Listed are 11 sheets that contain hafnium with their electron affinity, ionisation energy and minimum direct gap, all calculated with PBEsol as implemented in GPAW. All crystal structures are those relaxed with PBE+D3(BJ) before the present runs.

```
crystal                    form  electron affinity (eV)  ionisation energy (eV)  minimum direct gap (eV)
HfSnS4             single layer                   6.292                    6.54                    0.945
ZrHfS4                 3 layers                   5.438                    6.33                    0.908
ZrHf2Se6               3 layers                   5.288                    5.45                    0.286
HfS2                   2 layers                   5.277                    6.31                    1.925
HfSeS       parallel, S over Se                   5.268                    5.71                    1.362
HfPtS4             single layer                   5.252                    5.98                    1.043
Hf3Se2S4               2 layers                   5.199                    5.86                    0.833
Hf2Se3S            single layer                   5.193                    5.58                    0.470
Zr2HfSe6           single layer                   5.183                    5.53                    0.472
HfS3                   2 layers                   4.952                    5.86                    1.006
LiHf2CuSe5             2 layers                   4.353                    4.60                    0.247
```

Where the ionisation energy is higher, the minimum direct gap is mostly larger too. Compare ZrHfS4 with HfSeS: the ionisation energy is 6.33 eV against 5.71 eV, while the minimum direct gap is 0.908 eV against 1.362 eV, so the minimum direct gap of ZrHfS4 is smaller despite its higher ionisation energy. Among these crystals, the highest ionisation energy belongs to HfSnS4 and the lowest ionisation energy to LiHf2CuSe5.